Calculations with PBE in GPAW gave the mean nearest-neighbour distance and lattice parameter c of 11 crystals of space group R-3m that contain hydrogen shown in the table.

```
crystal	mean nearest-neighbour distance (Å)	c (Å)
Cs2HF	3.1086	21.7714
CsRbH2	3.0928	21.7001
K2HCl	2.9813	21.0408
RbKH2	2.9030	20.3054
BaHfH6	2.0359	19.6799
LaCeH6	2.3525	19.0910
LaLuH6	2.2022	18.4990
NaInH4	2.0526	16.0875
AlGa3H12	1.7546	16.0466
Al3GaH12	1.7304	15.9554
HfTiH4	1.9469	15.3826
```

Mean nearest-neighbour distance and lattice parameter c tend to rise together across the table. LaLuH6 and BaHfH6 do not follow this tendency. The mean nearest-neighbour distance of LaLuH6 is larger (2.2022 Å vs. 2.0359 Å), yet its lattice parameter c is smaller than that of BaHfH6 (18.4990 Å vs. 19.6799 Å). Mean nearest-neighbour distance: maximum 3.1086 Å for Cs2HF, minimum 1.7304 Å for Al3GaH12.